Density, maximum zone-centre phonon frequency without LO shift and mean nearest-neighbour distance of crystals that contain bismuth

Here we give calculated density, maximum zone-centre phonon frequency without LO shift and mean nearest-neighbour distance for 8 crystals that contain bismuth. All values come from rVV10 runs in the unnamed plane-wave code.

| crystal | density (g/cm³) | max. phonon at Γ, no LO shift (cm⁻¹) | mean nearest-neighbour distance (Å) |
|---|---|---|---|
| BiTeF (P6_3mc) | 7.1 | 202.11 | 2.7388 |
| GeBiSbS4 (R3m) | 5.1 | 270.17 | 2.7394 |
| GeSnBi4S8 (C2/m) | 5.9 | 251.39 | 2.7804 |
| Sc3BiTe2Se4 (Cm) | 5.4 | 255.50 | 2.7824 |
| GeBi2Sb2Se7 (P3m1) | 6.3 | 187.00 | 2.8956 |
| GeBiSbTe4 (R-3m) | 6.5 | 156.38 | 3.0713 |
| BiTeBr (Pnma) | 6.7 | 144.23 | 3.0743 |
| BiI (C2/m) | 6.8 | 122.96 | 3.1355 |

In this set, the mean nearest-neighbour distance is largest for BiI (3.1355 Å) and smallest for BiTeF (2.7388 Å). Across the table, mean nearest-neighbour distance and maximum zone-centre phonon frequency without LO shift mostly move in opposite directions, a larger mean nearest-neighbour distance usually meaning a lower maximum zone-centre phonon frequency without LO shift. Compare Sc3BiTe2Se4 and BiTeF: Sc3BiTe2Se4 has the larger mean nearest-neighbour distance, 2.7824 Å against 2.7388 Å, yet its maximum zone-centre phonon frequency without LO shift of 255.50 cm⁻¹ is higher than the 202.11 cm⁻¹ found for BiTeF. Compare BiTeF and GeBiSbS4. Their mean nearest-neighbour distances are close, 2.7388 Å and 2.7394 Å, yet their maximum zone-centre phonon frequencies without LO shift are 202.11 cm⁻¹ and 270.17 cm⁻¹.